Calculated density, density of states near the Fermi level and volume per atom of crystals that contain boron

Here you will find 21 crystals that contain boron, each with its density, density of states near the Fermi level and volume per atom. None of these values are measured. They come from PBEsol calculations run in SIESTA.

```
crystal            density (g/cm³)  DOS within 0.2 eV of the Fermi level (states/eV per atom)  volume per atom (Å³)
In2BSb3 (I-4m2)               5.83                                                       0.11                  28.8
Ga3BSb4 (R3m)                 5.59                                                       0.04                  26.3
In2BAs2N (P3m1)               5.85                                                       0.12                  19.1
Hf6AlBSb (P-6)               11.99                                                       0.47                  18.9
AlBSbP (P3m1)                 4.40                                                       0.35                  18.0
AlB3Sb2P2 (Amm2)              4.48                                                       0.15                  16.9
BSb (CsCl type)               6.81                                                       0.47                  16.2
BaSiBH (P3m1)                 4.75                                                       0.08                  15.5
YPd3B (Pm-3m)                 9.00                                                       0.61                  15.5
AgPbBO4 (I-4)                 6.61                                                       0.30                  14.0
B5As4N (R3m)                  4.94                                                       0.03                  12.3
B4As3N (R3m)                  4.90                                                       0.03                  11.9
Nb2BO (R-3m)                  7.55                                                       0.28                  11.7
BSbN2 (R3m)                   6.18                                                       0.23                  10.8
LuNi2B2C (I4/mmm)             8.76                                                       0.49                  10.3
YB6 (Pm-3m)                   3.74                                                       0.12                   9.8
CoNi2PtB2 (Fmm2)             11.50                                                       0.62                   9.5
Cr2B (I4/mcm)                 6.94                                                       0.86                   9.2
TiB2 (P6/mmm)                 4.56                                                       0.12                   8.4
CoNi2RuB4 (Pm)                8.05                                                       0.39                   8.3
MnB2 (P6/mmm)                 5.72                                                       0.31                   7.4
```

Hf6AlBSb has the highest density in the table, at 11.99 g/cm³. The lowest density belongs to YB6, at 3.74 g/cm³. Across the table, a higher density of states near the Fermi level tends to go with a higher density. AlBSbP and In2BSb3 go against this tendency. AlBSbP has the higher density of states near the Fermi level of the two (0.35 states/eV per atom against 0.11 states/eV per atom), yet its density (4.40 g/cm³) is lower than that of In2BSb3 (5.83 g/cm³).